For 10 films that contain nickel, I computed the density of states near the Fermi level and work function with CP2K 2026.2 at the PBEsol level, and the results are collected in the following table. Before these calculations, I relaxed the crystal structures with PBE.

| crystal | crystal structure | film | DOS within 0.2 eV of the Fermi level (states/eV per atom) | work function (eV) |
|---|---|---|---|---|
| BaNiS2(100) | P4/nmm | 6.6 Å | 0.8 | 4.0 |
| GaNi2As(100) | Pmn2_1 | 5.2 Å | 0.7 | 4.8 |
| TaNi3(001) | Pmmn | 9.1 Å | 0.6 | 4.6 |
| AlNi(110) | CsCl type | 10.2 Å | 0.5 | 5.0 |
| NiPtSi2(100) | Pmn2_1 | 5.2 Å | 0.5 | 4.7 |
| CoNiSiGe(100) | P2_1 | 13.7 Å | 0.5 | 4.8 |
| NiPtSiGe(100) | P2_1 | 4.9 Å | 0.4 | 4.8 |
| NiSi(001) | P2_13 | 9.0 Å | 0.3 | 4.9 |
| NiB(001) | Cmcm | 8.9 Å | 0.3 | 5.3 |
| CoNi2Si6(100) | I4/mmm | 7.6 Å | 0.3 | 5.0 |

The work function is largest for NiB(001) and smallest for BaNiS2(100), with values of 5.3 eV and 4.0 eV. A higher density of states near the Fermi level usually goes with a smaller work function in this table. Compared with NiPtSi2(100), GaNi2As(100) has a higher density of states near the Fermi level, 0.7 states/eV per atom against 0.5 states/eV per atom. Its work function, however, is larger: 4.8 eV for GaNi2As(100) and 4.7 eV for NiPtSi2(100).